For 9 crystals that contain tellurium I calculated the Young's modulus, band gap and Poisson's ratio with r2SCAN, using VASP 6.6.1, and the following table sets out the results.

| crystal | structure | Young's modulus (GPa) | band gap (eV) | Poisson's ratio |
|---|---|---|---|---|
| Hf2TeN2 | P-3m1 | 201.45 | 0.00 | 0.2805 |
| Pb4TeS3 | Pm-3m | 75.93 | 0.39 | 0.2664 |
| SrCaTe2 | P4/mmm | 59.26 | 2.06 | 0.2344 |
| CdTe | rock salt | 59.14 | 0.00 | 0.3179 |
| InCdAsTe | R3m | 53.02 | 0.00 | 0.3142 |
| Cd4TeS3 | P3m1 | 43.79 | 0.27 | 0.3661 |
| Cd2HgTeS2 | P3m1 | 39.53 | 0.00 | 0.3717 |
| K3TeF | Pm-3m | 38.76 | 3.12 | 0.2252 |
| Hg4Te3S | Pmm2 | 34.82 | 0.00 | 0.3645 |

The Poisson's ratio ranges from 0.2252 for K3TeF up to 0.3717 for Cd2HgTeS2. If I compare two crystals from the table, the one with the higher Poisson's ratio more often than not has the smaller band gap.

Compare Cd4TeS3 and Hf2TeN2. The Poisson's ratio is 0.3661 for Cd4TeS3 and 0.2805 for Hf2TeN2, the band gap 0.27 eV and 0.00 eV. Here the crystal with the higher Poisson's ratio has the larger band gap, contrary to the trend. The 4 crystals that contain cadmium have a mean Poisson's ratio of 0.3425, the others one of 0.2742.